## Volume per atom and density of crystals of two elements

Below are 12 crystals of two elements. We calculated their volume per atom and density with PBE, using VASP. Note the difference: the mean atomic mass is not computed. It is fixed by the formula. Measured volumes are usually slightly smaller than those from PBE. This makes the calculated densities slightly too low.

| crystal | structure | volume per atom (Å³) | density (g/cm³) | mean atomic mass (u) |
|---|---|---|---|---|
| Be4Se | P-4m2 | 19.3 | 2.0 | 23.0 |
| Al4Co | R-3c | 15.5 | 3.6 | 33.4 |
| NiSi3 | I4/mmm | 13.0 | 4.6 | 35.7 |
| Zn4S | Pm-3m | 20.9 | 4.7 | 58.7 |
| Fe2O | Pn-3m | 13.1 | 5.4 | 42.6 |
| Ba3Hf | Cu3Au type | 44.5 | 5.5 | 147.6 |
| AgO2 | Pa-3 | 12.9 | 6.0 | 46.6 |
| GaSb4 | P-43m | 30.8 | 6.0 | 111.4 |
| Nb3Cd | P6_3/mmc | 18.7 | 8.7 | 97.8 |
| Rh5Ir | P-62m | 14.1 | 13.8 | 117.8 |
| Tl3W | Cu3Au type | 23.5 | 14.1 | 199.2 |
| Ta2Ru | I4/mmm | 16.7 | 15.3 | 154.3 |

Crystals with a higher density tend to have a higher mean atomic mass as well. The trend is not strict. For Nb3Cd the density is 8.7 g/cm³, for Ba3Hf it is 5.5 g/cm³. So Nb3Cd has the higher density. But the mean atomic mass of Nb3Cd (97.8 u) is lower than that of Ba3Hf (147.6 u). Why is Ba3Hf less dense than Nb3Cd? Its atoms are heavier, but they take up more room: 44.5 Å³ against 18.7 Å³. Density is mean atomic mass divided by volume per atom. So the larger volume explains it.